Data on minimum direct gap and mean nearest-neighbour distance for single layers that contain sulfur

Listed below are 10 single layers that contain sulfur with their minimum direct gap and mean nearest-neighbour distance, as obtained from PBE calculations in VASP.

```
crystal	minimum direct gap (eV)	mean nearest-neighbour distance (Å)
As2S3	1.2	2.32
SiSeS	1.4	2.39
Mg2SiSe6S	1.4	2.41
Ga2S3	0.9	2.42
Ga2Tl2TeS3	0.3	2.48
YInS2Cl2	2.9	2.53
Ga2Bi2Te2SeS3	0.4	2.53
In2Bi2TeSe3S2	1.4	2.70
Bi2Sb2TeSe3S2	0.9	2.83
BiAsTe2S	1.1	2.85
```

In this set, the mean nearest-neighbour distance shows no clear dependence on the minimum direct gap. Of all entries, YInS2Cl2 has the largest minimum direct gap, 2.9 eV, and Ga2Tl2TeS3 the smallest minimum direct gap, 0.3 eV.